We calculated the density of states near the Fermi level and work function of 10 films with (100) faces that contain niobium. The method was PBEsol, and the program was Quantum ESPRESSO.

```json
[
  {"crystal": "NbVO4(100)", "crystal structure": "P-42_1m", "film": "9.4 Å", "DOS within 0.2 eV of the Fermi level (states/eV per atom)": 0.420, "work function (eV)": 5.253},
  {"crystal": "TaNbAsP(100)", "crystal structure": "Imm2", "film": "10.1 Å", "DOS within 0.2 eV of the Fermi level (states/eV per atom)": 0.497, "work function (eV)": 4.757},
  {"crystal": "Ta6Nb(100)", "crystal structure": "–", "film": "10 Å, Ta at the surface", "DOS within 0.2 eV of the Fermi level (states/eV per atom)": 1.275, "work function (eV)": 4.181},
  {"crystal": "Nb2SiAsP2(100)", "crystal structure": "–", "film": "8 Å, Si at the surface", "DOS within 0.2 eV of the Fermi level (states/eV per atom)": 0.452, "work function (eV)": 4.048},
  {"crystal": "Nb3B2(100)", "crystal structure": "P4/mbm", "film": "12.3 Å", "DOS within 0.2 eV of the Fermi level (states/eV per atom)": 0.512, "work function (eV)": 3.969},
  {"crystal": "TiNbCu2(100)", "crystal structure": "P2/m", "film": "9.6 Å", "DOS within 0.2 eV of the Fermi level (states/eV per atom)": 1.083, "work function (eV)": 3.890},
  {"crystal": "NbMo(100)", "crystal structure": "Cmmm", "film": "9.6 Å", "DOS within 0.2 eV of the Fermi level (states/eV per atom)": 1.268, "work function (eV)": 3.824},
  {"crystal": "TiTa3Nb2(100)", "crystal structure": "–", "film": "10 Å, Ti at the surface", "DOS within 0.2 eV of the Fermi level (states/eV per atom)": 0.965, "work function (eV)": 3.551},
  {"crystal": "Ti5NbN6(100)", "crystal structure": "C2/m", "film": "9.0 Å", "DOS within 0.2 eV of the Fermi level (states/eV per atom)": 0.439, "work function (eV)": 3.336},
  {"crystal": "Hf2Nb3W3Si6Ge4(100)", "crystal structure": "–", "film": "12 Å, Hf at the surface", "DOS within 0.2 eV of the Fermi level (states/eV per atom)": 0.554, "work function (eV)": 3.264}
]
```

NbVO4(100) has the largest work function in the table, 5.253 eV. Hf2Nb3W3Si6Ge4(100) has the smallest, 3.264 eV. In this table, the density of states near the Fermi level and the work function show no clear relation. The work function averages 3.592 eV over the 3 crystals that contain titanium. Over the other crystals it averages 4.185 eV.